Results for point defects in crystals that contain silicon, density of states near the Fermi level and change in volume per atom

Below are density of states near the Fermi level and change in volume per atom for 9 point defects in crystals that contain silicon. Every value comes from r2SCAN calculations done in the unnamed plane-wave code.

| crystal | crystal structure | defect | DOS within 0.4 eV of the Fermi level (states/eV per atom) | change in volume (%) |
|---|---|---|---|---|
| MoSi3C4 | P3m1 | Sb-doped, cell of 32 atoms | 0.307 | 2.61 |
| PtSi | Pnma | 6.25% Zr | 0.281 | 1.43 |
| WSi2 | I4/mmm | Pd-doped, cell of 27 atoms | 0.153 | 0.81 |
| Pt8Si5Ge3 | Cm | 6.67% As | 0.253 | 0.76 |
| Nb3Si | Pm-3n | Hf-doped, cell of 32 atoms | 1.019 | 0.66 |
| Ti3VSi2Ge2 | Pmmm | 12.5% Al, −1.6% biaxial strain in the (001) plane | 0.600 | 0.35 |
| Ta2SiGe | Pmm2 | Ga-doped, cell of 32 atoms | 0.350 | 0.20 |
| Ti2MoSi6 | C222 | V-doped, cell of 36 atoms | 0.298 | −0.47 |
| Si5Sn | P-3m1 | B-doped, cell of 36 atoms | 0.068 | −2.43 |

Of all entries, Hf-doped Nb3Si comes out with the highest density of states near the Fermi level (1.019 states/eV per atom) and B-doped Si5Sn with the lowest density of states near the Fermi level (0.068 states/eV per atom). No clear relation between change in volume per atom and density of states near the Fermi level shows up in this table.